The table below lists the formation energy, density and lattice parameter a of 14 crystals of space group Pnma that contain palladium, all calculated with PBEsol in VASP.

```
crystal  formation energy (eV/atom)  density (g/cm³)  a (Å)
Pd3B                          -0.29           11.041  5.456
Co2PdB                        -0.16            9.660  5.463
PdSi                          -0.63            7.680  5.545
InPd2                         -0.53           11.210  5.631
PdGe                          -0.51            9.389  5.708
Pd3P                          -0.53           10.190  6.011
PdSn                          -0.57            9.856  6.125
Pd2Si                         -0.75            9.547  6.228
Pd2Ge                         -0.56           10.632  6.373
TaPdSi                        -0.68           11.835  6.398
NbPdSi                        -0.77            8.499  6.404
ScPdSi                        -1.04            6.161  6.512
HfPdSi                        -1.03           11.012  6.519
ZrPdSi                        -1.09            7.769  6.583
```

The lattice parameter a ranges from 5.456 Å for Pd3B up to 6.583 Å for ZrPdSi. As a rule of thumb, the formation energy runs against the lattice parameter a here. A crystal whose lattice parameter a is larger mostly has a formation energy that is lower.

Compare Pd3P and PdSi: the lattice parameter a is larger for Pd3P (6.011 Å, against 5.545 Å), while the formation energy is higher (-0.53 eV/atom, against -0.63 eV/atom). On average, the lattice parameter a is 6.313 Å for the 7 crystals that contain silicon and 5.824 Å for the remaining ones. Along PdSi 5.545 Å, PdGe 5.708 Å, PdSn 6.125 Å, which differ only in one element taken from successive rows of the same group, the lattice parameter a increases throughout.